# Single layers: ionisation energy, band gap and electron affinity

We calculate the ionisation energy, band gap and electron affinity of 20 single layers with LDA in PySCF and collect the values in the table below. We take the crystal structures from an earlier relaxation with PBEsol.

| crystal | ionisation energy (eV) | band gap (eV) | electron affinity (eV) |
|---|---|---|---|
| SnS2 | 7.2 | 1.486 | 5.71 |
| HgGeBr6 | 7.0 | 1.340 | 5.66 |
| BiSb3S6 | 5.9 | 0.627 | 5.27 |
| HgGeCl6 | 7.6 | 2.332 | 5.23 |
| MnBi2S4 | 5.9 | 0.778 | 5.15 |
| NbReWMoS8 | 5.8 | 1.225 | 4.54 |
| BiSb3Te6 | 5.2 | 0.737 | 4.49 |
| PtS2 | 6.3 | 1.768 | 4.49 |
| GeSnBi4Te8 | 5.1 | 0.622 | 4.46 |
| NbReS4 | 5.9 | 1.448 | 4.44 |
| MoS2 | 6.2 | 1.830 | 4.35 |
| WMo2S6 | 6.1 | 1.752 | 4.30 |
| PtTe2 | 4.9 | 0.788 | 4.13 |
| Ge2TeSe | 4.3 | 0.507 | 3.80 |
| Ge8Te4Se3S | 4.3 | 0.542 | 3.79 |
| GeS | 5.0 | 1.230 | 3.78 |
| Sn4TeSe3 | 4.4 | 0.582 | 3.78 |
| Sn2SeS | 4.6 | 0.957 | 3.67 |
| Pb4Se3S | 4.7 | 1.127 | 3.56 |
| PbS | 4.7 | 1.515 | 3.23 |

The band gap ranges from 0.507 eV for Ge2TeSe to 2.332 eV for HgGeCl6. A higher ionisation energy tends to go with a larger band gap. BiSb3S6 breaks the pattern relative to PbS. Its ionisation energy is higher (5.9 eV against 4.7 eV), and still its band gap is smaller (0.627 eV against 1.515 eV). Crystals that contain tellurium (6 of them) reach a mean band gap of 0.630 eV, against 1.387 eV for the rest.